Table of volume per atom and density for crystals that contain tantalum

The volume per atom and density given here for 13 crystals that contain tantalum were calculated, with PET-OMat-S as the method and UPET as the code. The mean atomic mass is not a result of the calculations. It follows directly from the formula.

| crystal | structure | volume per atom (Å³) | density (g/cm³) | mean atomic mass (u) |
|---|---|---|---|---|
| Ti2TaAl6 | C222 | 16.810 | 4.814 | 48.7 |
| TaVTe5Se3 | P1 | 26.535 | 6.926 | 110.7 |
| TaTl3Se4 | I-43m | 32.903 | 7.002 | 138.7 |
| ScTaO4 | P-4m2 | 10.820 | 7.415 | 48.3 |
| TaRuPb2O6 | P4/mmm | 13.217 | 9.956 | 79.2 |
| Ta4Al8CuPt3 | Immm | 15.898 | 10.369 | 99.3 |
| Ta3Mo3Si2C4 | P3m1 | 12.447 | 10.394 | 77.9 |
| Zr2Ta3NbN3 | Cm | 14.267 | 11.124 | 95.6 |
| YHf2Ta | Pmm2 | 23.022 | 11.303 | 156.7 |
| TaMo2 | Fmmm | 16.527 | 12.487 | 124.3 |
| Ta2Ag | I4/mcm | 18.197 | 14.289 | 156.6 |
| TaCoRhIr | Pmmm | 14.050 | 15.808 | 133.8 |
| TaW | I4_1/amd | 17.070 | 17.743 | 182.4 |

As a rule, the volume per atom tends to be larger where the mean atomic mass is higher. Compare TaCoRhIr and Ti2TaAl6: TaCoRhIr has a higher mean atomic mass, 133.8 u against 48.7 u, and still its volume per atom of 14.050 Å³ is smaller than the 16.810 Å³ of Ti2TaAl6. TaW and TaVTe5Se3 are another exception. TaW has the higher mean atomic mass (182.4 u against 110.7 u), yet its volume per atom is smaller than that of TaVTe5Se3 (17.070 Å³ against 26.535 Å³). At the top of the range in volume per atom sits TaTl3Se4 with 32.903 Å³, and at the bottom ScTaO4 with 10.820 Å³.